Band gaps in crystals that contain oxygen

I calculated the band gaps of 6 crystals that contain oxygen with RPBE, using VASP, and the table lists the results. Before these calculations I relaxed the crystal structures with a different method, PBE. The mean atomic mass in the table is not a result of the calculations. It follows directly from the formula.

```
crystal   structure  mean atomic mass (u)  band gap (eV)
NaNbH3O         P-1                    22          0.000
TiSiO4       I4_1md                    23          1.604
ScNbO4         Cmmm                    34          2.139
MoO3      ReO3 type                    36          0.000
SrMoO4       I4_1/a                    41          3.736
Ba2VSbO6     P4/mmm                    54          0.000
```

The mean atomic mass does not follow the band gap in any clear way here.